Below you'll find 7 crystals of space group I-42m with their Poisson's ratio and minimum optical phonon frequency. These are calculated values. The method was PBEsol, run in Quantum ESPRESSO.

```
crystal     Poisson's ratio  min. optical phonon at Γ (cm⁻¹)
Cs3NbO8              0.3268                            34.74
Al3InP4              0.2803                           101.87
Al4Sb3As             0.2705                            67.19
Cu2HgSiS4            0.3435                            43.21
Rb3VO8               0.3038                            38.19
CaLi2GeO4            0.2740                           179.89
CaCu2SnSe4           0.4211                            31.75
```

Crystals with a higher Poisson's ratio mostly have a lower minimum optical phonon frequency. It is a tendency, not a strict rule. Against this, Al3InP4 has a higher Poisson's ratio than Al4Sb3As (0.2803 against 0.2705). Its minimum optical phonon frequency, 101.87 cm⁻¹, is higher than that of Al4Sb3As, 67.19 cm⁻¹. The Poisson's ratio ranges from 0.2705 for Al4Sb3As to 0.4211 for CaCu2SnSe4.